We calculated band gap and volume per atom for 10 crystals that contain nitrogen with GFN1-xTB, using tblite 0.8.0, and put the results in the table below. The mean atomic mass is fixed by the formula alone and isn't an output of the calculations.

```
crystal,band gap (eV),volume per atom (Å³),mean atomic mass (u)
BN (NiAs type),0.00,5.639,12.41
AlB3N4 (P-43m),5.23,7.235,14.43
B6AsN5 (P31m),4.61,7.061,17.48
AlB3P2N2 (Imm2),0.59,13.252,18.67
B7As2N5 (I-4m2),2.18,7.886,21.11
GaB5P3N3 (P3m1),0.00,10.223,21.56
Si5SnN8 (R-3m),2.21,9.275,26.51
GaB3AsN3 (Pmm2),0.00,11.940,27.39
AlB5As3N3 (Cm),0.21,10.388,28.98
Si2SnN4 (Pm),1.48,11.719,32.99
```

The range of volume per atom runs from 5.639 Å³ for BN up to 13.252 Å³ for AlB3P2N2. In most cases, a crystal with a higher mean atomic mass also has a larger volume per atom. One exception is Si5SnN8 against AlB3P2N2: Si5SnN8 has the higher mean atomic mass (26.51 u versus 18.67 u), but its volume per atom is smaller, 9.275 Å³ versus 13.252 Å³.